**The mean nearest-neighbour distance and band gap of crystals that contain gallium**

Below are calculated values of the mean nearest-neighbour distance and band gap for 20 crystals that contain gallium. The method is LDA, and the program is VASP. With LDA, band gaps usually come out smaller than in measurement.

```
crystal       structure  mean nearest-neighbour distance (Å)  band gap (eV)
ThGa2            P6/mmm                                2.674          0.000
AlGa3In2Sb6        P3m1                                2.656          0.000
Ga2IrRu          P4/mmm                                2.570          0.000
Al3Ga3Sb4As2       C222                                2.549          0.501
GaMo3             Pm-3n                                2.516          0.000
Al3Ga5Sb4As4         Cm                                2.495          0.000
Ga3BSb4             R3m                                2.483          0.000
AlGaSbP            P3m1                                2.422          0.255
Al2GaInP4          P3m1                                2.371          1.110
ScAl2GaP4            Pm                                2.365          1.485
GaAlP2              R3m                                2.344          1.414
AlGa2P3              Cm                                2.341          1.416
AlGa2In2N5          R3m                                2.146          0.932
AlGaIn2N4         P-4m2                                1.979          0.834
Lu2AlGaO6            R3                                1.973          3.868
ScGa5N6            P3m1                                1.945          2.232
ScAl2GaN4          P3m1                                1.917          2.822
Ga2O3                Cc                                1.835          2.516
GaB2PN2           I-4m2                                1.760          0.798
GaB2PN2            P3m1                                1.640          0.556
```

For AlGaIn2N4 and Lu2AlGaO6, the mean nearest-neighbour distance is nearly the same, 1.979 Å against 1.973 Å. The band gap differs clearly, 0.834 eV against 3.868 eV. Crystals with a larger mean nearest-neighbour distance mostly have a smaller band gap. There are exceptions. Compare ScAl2GaP4 with GaB2PN2 (P3m1). The mean nearest-neighbour distance is larger for ScAl2GaP4 (2.365 Å) than for GaB2PN2 (P3m1) (1.640 Å). Still, the band gap of ScAl2GaP4 is larger, at 1.485 eV against 0.556 eV.